**Results for aluminium-doped crystals: substitution energy, change in volume per atom and distance to the site's neighbours**

The table below lists the substitution energy, change in volume per atom and distance to the site's neighbours of 10 aluminium-doped crystals, calculated with PBEsol in VASP 6.6.1.

\begin{tabular}{lrrrrr}
\hline
crystal & crystal structure & defect & substitution energy (eV) & change in volume (\%) & mean distance to neighbours (Å) \\
\hline
Mg2Cd4TeSe5 & P3m1 & Al-doped, cell of 48 atoms & 1.8 & 0.05 & 2.533 \\
Zn4BeTe4Se & R3m & Al-doped, cell of 30 atoms & 1.3 & 1.17 & 2.649 \\
SnGeSiC & P6\_3mc & Al-doped, cell of 32 atoms & 0.7 & 0.30 & 2.425 \\
HfSiC2 & R3m & Al-doped, cell of 48 atoms & 0.7 & 0.43 & 2.066 \\
SnSiO4 & Cmmm & Al-doped, cell of 24 atoms & 0.7 & 2.00 & 1.933 \\
Si5Ge3 & P3m1 & Al-doped, cell of 32 atoms & 0.6 & 0.34 & 2.425 \\
In2Pt & antifluorite & Al-doped, cell of 24 atoms & -0.3 & -1.19 & 2.645 \\
Ga4SnO8 & C2/m & Al-doped, cell of 26 atoms & -2.7 & -0.89 & 1.784 \\
Ga3InO6 & R3 & Al-doped, cell of 40 atoms & -2.8 & -0.79 & 1.959 \\
IrRuO4 & P-42\_1m & Al-doped, cell of 24 atoms & -4.5 & -1.44 & 1.912 \\
\hline
\end{tabular}

Al-doped Mg2Cd4TeSe5 came out with the highest substitution energy, 1.8 eV, while Al-doped IrRuO4 had the lowest substitution energy, -4.5 eV. Crystals with a higher substitution energy mostly had a larger change in volume per atom as well, though not in every case. Al-doped Mg2Cd4TeSe5 and Al-doped HfSiC2 went against the tendency. The substitution energy was higher for Al-doped Mg2Cd4TeSe5 (1.8 eV) than for Al-doped HfSiC2 (0.7 eV), while the change in volume per atom of Al-doped Mg2Cd4TeSe5 (0.05 %) was smaller than that of Al-doped HfSiC2 (0.43 %). Taking only the 4 crystals that contain oxygen gave a mean substitution energy of -2.3 eV. The other crystals averaged 0.8 eV.